Change in volume per atom, substitution energy and distance to the site's neighbours of point defects in crystals that contain scandium

This table records the calculated change in volume per atom, substitution energy and distance to the site's neighbours for 17 point defects in crystals that contain scandium. All calculations were done with SevenNet-0+D3(BJ) in SevenNet.

| crystal | crystal structure | defect | change in volume (%) | substitution energy (eV) | mean distance to neighbours (Å) |
|---|---|---|---|---|---|
| ScNbSi2O8 | I-4m2 | Ga-doped, cell of 36 atoms | 2.27 | 4.65 | 1.808 |
| Sc2Si2O7 | C2/m | Sb-doped, cell of 33 atoms | 2.56 | 6.31 | 1.944 |
| Sc2GaN3 | P-3m1 | Si-doped, cell of 24 atoms | -2.27 | -0.65 | 2.023 |
| LaSc2AlO6 | R3 | Ga-doped, cell of 40 atoms | 0.78 | 2.76 | 2.053 |
| ScAl2InO6 | P-3m1 | Zn-doped, cell of 30 atoms | 2.24 | 4.95 | 2.056 |
| Sc2TaNbO8 | P2 | Hf-doped, cell of 24 atoms | 0.38 | 0.26 | 2.090 |
| YScTa2O8 | P2 | Hf-doped, cell of 48 atoms | -0.11 | 0.09 | 2.113 |
| ScInCu2O4 | P-3m1 | Zn-doped, −1% biaxial strain in the (0001) plane, cell of 32 atoms | -0.82 | 0.75 | 2.124 |
| Sc2InN3 | P-3m1 | Al-doped, cell of 36 atoms | -1.96 | -2.38 | 2.149 |
| ScAlN2 | C2/m | C-doped, cell of 48 atoms | 0.76 | 3.28 | 2.192 |
| Sc2AlN3 | P-3m1 | O-doped, cell of 24 atoms | -1.14 | -3.01 | 2.193 |
| ScAlIn2O6 | P-6m2 | Cl-doped, cell of 30 atoms | 4.26 | 3.29 | 2.196 |
| ScIn3N4 | Pm-3m | Zr-doped, cell of 32 atoms | 0.68 | 1.35 | 2.288 |
| Sc2GaInN4 | P2_1/m | Cd-doped, cell of 32 atoms | 2.15 | 1.56 | 2.327 |
| Sc3In2N5 | R-3m | Cd-doped, cell of 30 atoms | 0.88 | 0.44 | 2.390 |
| Sc4AlN5 | R-3m | Si-doped, cell of 40 atoms | 3.76 | 7.24 | 2.433 |
| YSc5In2N8 | R3m | Si-doped, cell of 48 atoms | 4.47 | 4.16 | 2.634 |

The highest substitution energy in the table was found for Si-doped Sc4AlN5 (7.24 eV), the lowest substitution energy for O-doped Sc2AlN3 (-3.01 eV). The substitution energy and the change in volume per atom mostly rose together: crystals with a higher substitution energy generally showed a larger change in volume per atom. Against this tendency, Sb-doped Sc2Si2O7 had a higher substitution energy than Si-doped YSc5In2N8 (6.31 eV against 4.16 eV) but a change in volume per atom that was smaller (2.56 % against 4.47 %). A nearly equal substitution energy did not mean a similar change in volume per atom: C-doped ScAlN2 (3.28 eV) and Cl-doped ScAlIn2O6 (3.29 eV) gave a change in volume per atom of 0.76 % and 4.26 %, respectively. All defects were treated as neutral. Their energies were taken relative to the pure elements, with which the atoms were exchanged.